Results for crystals that contain tin: volume per atom, density of states near the Fermi level and density

For 18 crystals that contain tin I calculated the volume per atom, density of states near the Fermi level and density with PBEsol, using VASP 6.6.1, and the following table sets out the results. The column with the mean atomic mass needs no calculation, since the formula already fixes it.

```
crystal      structure  volume per atom (Å³)  DOS within 0.2 eV of the Fermi level (states/eV per atom)  mean atomic mass (u)  density (g/cm³)
InAuSn              Cm                 23.35                                                      0.418                143.50             10.2
AuPd3Sn4          C2/m                 20.31                                                      0.453                123.88             10.1
SnPbAs2            R3m                 29.57                                                      0.479                118.94              6.7
Hg4SnS5           R-3m                 20.93                                                      0.247                108.14              8.6
Co3Sn2Te2         R-3m                 17.90                                                      0.780                 95.63              8.9
SiSnPbC           Pmm2                 22.17                                                      0.296                 91.50              6.9
Cu2AgSn           Pmmn                 15.31                                                      0.258                 88.42              9.6
ZrSnSe4          P-4m2                 24.52                                                      0.208                 87.64              5.9
Ni2RuSn        Heusler                 13.31                                                      1.231                 84.29             10.5
Sn3P2            Pn-3m                 27.62                                                      0.337                 83.62              5.0
Si3Ge2Sn5          R3m                 27.58                                                      0.101                 82.31              5.0
Co2Cu3AgSn2        R3m                 14.02                                                      0.588                 81.72              9.7
Si3Ge3Sn4          R3m                 26.36                                                      0.122                 77.70              4.9
NiCu2Sn         P2_1/m                 13.28                                                      0.428                 76.12              9.5
SiGe2Sn           Fmm2                 26.20                                                      0.061                 73.01              4.6
Si4Sn3C             Pm                 21.61                                                      0.203                 60.06              4.6
SnSO            P4/nmm                 15.62                                                      0.451                 55.59              5.9
Si3Sn2C3           R3m                 16.60                                                      0.238                 44.71              4.5
```

At one end of the range in density stands Ni2RuSn with 10.5 g/cm³, at the other Si3Sn2C3 with 4.5 g/cm³. Where the density of states near the Fermi level is higher, the density is mostly higher as well. Not every pair fits. For SnPbAs2 and Cu2AgSn the density of states near the Fermi level is 0.479 states/eV per atom and 0.258 states/eV per atom, the density 6.7 g/cm³ and 9.6 g/cm³, so SnPbAs2 has the lower density in spite of its higher density of states near the Fermi level.